Shear modulus, bulk modulus and formation energy for a set of crystals of space group Im-3m

We ran PET-OMat-S calculations in UPET for 16 crystals of space group Im-3m and report their shear modulus, bulk modulus and formation energy in the following table.

\begin{tabular}{lrrr}
\hline
crystal & shear modulus (GPa) & bulk modulus (GPa) & formation energy (eV/atom) \\
\hline
Al3FeCo4 & 100.48 & 176.2 & -0.463 \\
Al3GaCo4 & 90.58 & 174.8 & -0.524 \\
MnFe4Co3 & 89.13 & 195.3 & 0.007 \\
AlFe3Co4 & 88.38 & 176.7 & -0.189 \\
HfV3Co4 & 69.35 & 177.3 & -0.111 \\
Al4CoNi3 & 68.25 & 159.0 & -0.630 \\
Zn4Cr3Cu & 46.23 & 93.3 & 0.224 \\
Al7Pd3 & 41.29 & 109.0 & -0.547 \\
Co4Si3Ge & 35.23 & 187.9 & -0.287 \\
MnNi4Ge3 & 31.81 & 141.6 & -0.150 \\
Y3ScHg4 & 27.31 & 65.4 & -0.489 \\
Al12CuPt3 & 24.87 & 127.3 & -0.363 \\
LiZn3Ag4 & 21.25 & 76.8 & -0.133 \\
HfGa4 & 18.48 & 47.7 & 0.097 \\
Hf4Pt7Ge6 & 14.74 & 159.5 & -0.643 \\
Se3S & 7.59 & 65.0 & 0.303 \\
\hline
\end{tabular}

Of all entries, MnFe4Co3 has the highest bulk modulus (195.3 GPa), while HfGa4 has the lowest (47.7 GPa). In most cases, the crystal with the higher shear modulus also has the higher bulk modulus. An example that does not fit is Zn4Cr3Cu, whose shear modulus (46.23 GPa) is higher than that of Hf4Pt7Ge6 (14.74 GPa), although its bulk modulus (93.3 GPa) is lower than that of Hf4Pt7Ge6 (159.5 GPa). If we take only the 7 crystals that contain cobalt, the mean bulk modulus is 178.2 GPa, compared with 98.4 GPa for the remaining ones.